### Calculated maximum atomic spin moment and density of states near the Fermi level for point defects in crystals that contain oxygen

Below are 14 point defects in crystals that contain oxygen. For each, the table gives maximum atomic spin moment and density of states near the Fermi level, calculated with PBEsol in SIESTA. Each crystal structure was first relaxed with r2SCAN, then used in these calculations.

```
crystal     crystal structure                                            defect  max. spin moment of an atom (μB)  DOS within 0.4 eV of the Fermi level (states/eV per atom)
Y3TiO6                  P-62m                                           16.7% P                              0.00                                                       0.01
Ba3FeBi2O9              P-3m1        O vacancy (next to 1 Fe), cell of 29 atoms                              3.56                                                       0.10
La2BiO2                I4/mmm                        Mo-doped, cell of 25 atoms                              3.75                                                       0.20
Ba2NbFeO6              P4/mmm                                          8.33% Cl                              3.54                                                       0.24
SrCuO2                 P4/mmm                        Cr-doped, cell of 32 atoms                              2.96                                                       0.27
Cu3Sn4O12                Im-3                                            25% Ge                              0.17                                                       0.34
NbV3O8                   Cmmm                  O interstitial, cell of 25 atoms                              1.45                                                       0.36
Zn2CdCuO4                P3m1                                           6.25% F                              0.00                                                       0.36
TaNbV2O8                 Cmm2  Nb-on-V antisite (site 2 of 2), cell of 24 atoms                              2.06                                                       0.39
Mn2ZnO6                 P-31m                      Mn vacancy, cell of 26 atoms                              2.06                                                       0.40
VO2                  P4_2/mnm                        Bi-doped, cell of 24 atoms                              1.04                                                       0.44
CoPdO2                   R-3m                        Fe-doped, cell of 28 atoms                              3.30                                                       0.46
Fe2O3                    R-3c                                           8.33% P                              3.65                                                       0.86
MnFe2O4                spinel                        Pt-doped, cell of 28 atoms                              4.49                                                       0.87
```

Compare density of states near the Fermi level with maximum atomic spin moment. No clear pattern emerges in this table. The 4 crystals that contain iron have a mean maximum atomic spin moment of 3.81 μB. The others average 1.68 μB.